# Crystals of space group R3m that contain oxygen: Fermi velocity and lattice parameter c

The table holds calculated Fermi velocity and lattice parameter c. It covers 6 crystals of space group R3m that contain oxygen. The method is PBE, and the program is GPAW.

```
crystal  mean Fermi velocity (×10⁵ m/s)  c (Å)
AlCuO2                             1.23  16.30
CdCoO2                             1.43  17.09
InCuO2                             1.84  16.34
BaHfO2                             1.91  20.66
CoPtSeO                            3.15  20.00
NbVCO                              4.32  15.51
```

In this table, lattice parameter c and Fermi velocity show no clear relation. The Fermi velocity ranges from 1.23 ×10⁵ m/s for AlCuO2 to 4.32 ×10⁵ m/s for NbVCO.